Using VASP, the work function and density of states near the Fermi level were calculated at the PBEsol level for 11 films that contain tin, and the values are summarised in the following table.

| crystal | crystal structure | film | work function (eV) | DOS within 0.2 eV of the Fermi level (states/eV per atom) |
|---|---|---|---|---|
| GeSn(001) | Pmma | 18.5 Å, H-capped | 4.4 | 0.05 |
| MgAlSi2Sn(11-20) | – | 8 Å, Sn at the surface | 4.4 | 0.30 |
| AuSn(11-20) | NiAs type | 8.7 Å | 4.5 | 0.42 |
| SiGe4Sn3(100) | – | 11 Å, Si at the surface | 4.3 | 0.43 |
| PdPtSnSb(11-20) | P3m1 | 8.2 Å | 4.7 | 0.57 |
| SnPb(110) | Pmma | 11.8 Å | 3.9 | 0.57 |
| InSn(010) | C2/m | 8.4 Å | 4.0 | 0.59 |
| Mn3Sn2Te5(110) | – | 10 Å, Sn at the surface | 3.9 | 0.60 |
| Ta3Si2Ge2Sn2(001) | – | 13 Å, Sn at the surface | 4.0 | 0.63 |
| CoAgSn2(100) | Pmn2_1 | 5.8 Å | 4.3 | 0.85 |
| Hf4ZnSn(010) | C2/m | 7.3 Å | 3.8 | 0.91 |

Of the crystals considered, Hf4ZnSn(010) has the highest density of states near the Fermi level, at 0.91 states/eV per atom, whereas GeSn(001), at 0.05 states/eV per atom, has the lowest. Broadly speaking, the density of states near the Fermi level and the work function move in opposite directions: where the former is higher, the latter is usually smaller.

CoAgSn2(100) and SnPb(110) depart from this pattern: with 0.85 states/eV per atom against 0.57 states/eV per atom, CoAgSn2(100) has the higher density of states near the Fermi level, yet its work function of 4.3 eV is larger than the 3.9 eV found for SnPb(110). Separating the table into the 3 crystals that contain germanium and the others gives mean densities of states near the Fermi level of 0.37 states/eV per atom and 0.60 states/eV per atom respectively.